### Calculated volume per atom and formation energy for crystals that contain rhenium

Using VASP 6.6.1, the volume per atom and formation energy of the 15 crystals that contain rhenium collected in this table were computed with PBE.

```
crystal             volume per atom (Å³)  formation energy (eV/atom)
Re2MoO9 (P4/mmm)                    13.7                      -1.711
AgReO4 (I4_1/a)                     15.0                      -1.227
Sr2MgReSe6 (Fm-3m)                  26.0                      -0.784
Ti2RuRe (Heusler)                   14.9                      -0.557
LaFeReSi2 (Imma)                    17.4                      -0.473
HfRe2 (P6_3/mmc)                    17.3                      -0.401
BaReH9 (P6_3/mmc)                   10.5                      -0.271
FeRe13B6 (P3m1)                     11.9                      -0.220
TlReS4 (I4_1/amd)                   31.5                      -0.208
TaRe (Cmmm)                         16.4                      -0.194
V3Re2C (P4_132)                     12.8                      -0.186
Zr4V4ReW3 (C2/m)                    17.5                      -0.170
Ru2Re (Cmcm)                        14.1                      -0.067
YMn11Re (Imm2)                      12.7                      -0.022
Mn12Re12W5 (R3m)                    13.9                       0.083
```

Within this set, the formation energy does not follow the volume per atom in any obvious way. With 0.083 eV/atom, Mn12Re12W5 shows the highest formation energy in the table, while the lowest formation energy, -1.711 eV/atom, belongs to Re2MoO9.